Table of maximum atomic spin moment, degree of spin polarisation near the Fermi level and mean nearest-neighbour distance for crystals that contain manganese

The table below lists maximum atomic spin moment, degree of spin polarisation near the Fermi level and mean nearest-neighbour distance for 8 crystals that contain manganese. All values were calculated at the PBEsol level with the unnamed plane-wave code.

| crystal | structure | max. spin moment of an atom (μB) | degree of spin polarisation (%) | mean nearest-neighbour distance (Å) |
|---|---|---|---|---|
| CaMnAsBr | Pmm2 | 4.26 | 26.98 | 2.680 |
| CaMnPBr | P4/mmm | 4.23 | 18.54 | 2.649 |
| Mn3AlIr4 | Im-3m | 3.31 | 89.12 | 2.595 |
| Mn2Fe2Co | Cm | 1.03 | 10.78 | 2.413 |
| MnFe2NiB2 | Fmm2 | 1.94 | 9.71 | 2.121 |
| La2TiMnO6 | Fm-3m | 1.16 | 95.84 | 2.066 |
| Mn3GaN | Pm-3m | 0.84 | 27.64 | 2.015 |
| VMnO4 | Cmmm | 2.26 | 27.64 | 1.881 |

A larger maximum atomic spin moment mostly goes with a larger mean nearest-neighbour distance in this set. VMnO4 and Mn2Fe2Co do not follow this tendency. VMnO4 has the larger maximum atomic spin moment (2.26 μB against 1.03 μB), but its mean nearest-neighbour distance (1.881 Å) is smaller than that of Mn2Fe2Co (2.413 Å). In this table the mean nearest-neighbour distance is largest for CaMnAsBr and smallest for VMnO4, with values of 2.680 Å and 1.881 Å.